## The ionisation energy, electron affinity and band gap of films that contain oxygen

The values in the table are the ionisation energy, electron affinity and band gap of 9 films that contain oxygen, each calculated with BLYP in VASP. The calculations started from structures that had already been relaxed with r2SCAN.

| crystal | crystal structure | film | ionisation energy (eV) | electron affinity (eV) | band gap (eV) |
|---|---|---|---|---|---|
| MgTaNbO6(100) | P-42_1m | 9.5 Å | 7.795 | 5.0 | 2.831 |
| YNbO4(001) | P2/c | 10.5 Å | 7.035 | 3.5 | 3.533 |
| AgReO4(001) | I4_1/a | 8.5 Å | 7.000 | 5.1 | 1.947 |
| KClO3(010) | P2_1/m | 8.4 Å | 6.558 | 1.3 | 5.288 |
| Sc2HfGeO7(010) | Cm | 13.2 Å | 6.495 | 2.6 | 3.847 |
| TaRhO4(110) | I4_1md | 9.5 Å | 6.339 | 5.9 | 0.469 |
| CdO(11-20) | wurtzite | 7.3 Å | 5.721 | 5.0 | 0.732 |
| Nb2O5(010) | Pmmn | 6.4 Å | 5.643 | 3.7 | 1.957 |
| MgZnO2(11-20) | R3m | 8.1 Å | 5.265 | 3.3 | 1.942 |

Where the band gap was larger, the electron affinity was usually smaller. Not every pair followed this tendency. MgTaNbO6(100) had the larger band gap (2.831 eV against 1.942 eV for MgZnO2(11-20)), yet its electron affinity was larger: 5.0 eV against 3.3 eV. No crystal in the table exceeded the band gap of KClO3(010), which came to 5.288 eV, and none fell below the 0.469 eV of TaRhO4(110).